## Results for films with (100) faces: ionisation energy, electron affinity and band gap

The table below lists the ionisation energy, electron affinity and band gap of 8 films with (100) faces, calculated with revPBE in SIESTA. Each crystal structure was first relaxed with PBE, and the calculations were then performed on the relaxed structures.

```
crystal         crystal structure    film  ionisation energy (eV)  electron affinity (eV)  band gap (eV)
ZrHfO4(100)                 I-4m2   8.0 Å                     6.5                    2.58           3.90
ZrO2(100)                  Pca2_1   5.3 Å                     6.9                    3.12           3.76
SiGeN2O(100)                 P2_1  14.5 Å                     6.6                    3.64           2.97
HfO2(100)                P4_2/nmc   5.4 Å                     4.5                    1.76           2.73
AlGaO3(100)                  C2/m  10.4 Å                     6.8                    4.22           2.55
SiGeO4(100)                  Cmmm  12.3 Å                     7.8                    5.35           2.48
Zn2CdSeS2(100)               Imm2   8.0 Å                     5.7                    3.50           2.21
YSc4N5(100)                  C2/m  18.8 Å                     3.3                    2.96           0.33
```

SiGeO4(100) has the highest ionisation energy in the table, at 7.8 eV, whereas the lowest ionisation energy belongs to YSc4N5(100), at 3.3 eV. Crystals with a larger electron affinity tend to have a higher ionisation energy as well, although the trend is not perfect. The trend does not hold everywhere. Compare SiGeN2O(100) and ZrO2(100), with an electron affinity of 3.64 eV and 3.12 eV respectively. Although SiGeN2O(100) has the larger electron affinity, its ionisation energy of 6.6 eV is lower than the 6.9 eV found for ZrO2(100).